We calculated the density, mean nearest-neighbour distance, formation energy and density of states near the Fermi level of 10 crystals of space group Cm that contain copper with PBEsol, using VASP, and the results are collected in the following table.

```
crystal      density (g/cm³)  mean nearest-neighbour distance (Å)  formation energy (eV/atom)  DOS within 0.2 eV of the Fermi level (states/eV per atom)
Cd2Cu2SeS3              5.15                                 2.32                     -0.3190                                                      0.515
CdCu2PbTeS3             5.92                                 2.38                     -0.2576                                                      0.289
Al5Cu4Au                6.78                                 2.46                     -0.2504                                                      0.222
Cu2HgPbSeS3             6.56                                 2.36                     -0.2173                                                      0.285
Cu4HgSe2S3              6.12                                 2.27                     -0.1445                                                      0.764
HfCu                   12.28                                 2.60                     -0.1362                                                      0.850
Ce2ZnCu3                8.38                                 2.64                     -0.1279                                                      1.394
Ni3CuSn2Bi              9.67                                 2.52                     -0.0708                                                      0.511
Co4Cu                   9.44                                 2.43                      0.0913                                                      0.997
CoCu                    9.36                                 2.42                      0.1354                                                      0.979
```

- The formation energy is highest for CoCu (0.1354 eV/atom) and lowest for Cd2Cu2SeS3 (-0.3190 eV/atom).
- The formation energy tends to be higher where the density is higher, although the trend is not strict.
- Not all crystals follow this pattern. The density is higher for HfCu (12.28 g/cm³) than for CoCu (9.36 g/cm³), whereas the formation energy of HfCu (-0.1362 eV/atom) is lower than that of CoCu (0.1354 eV/atom).

The present calculations give no indication of whether every crystal considered can be synthesised. Some exist only as hypothetical structures.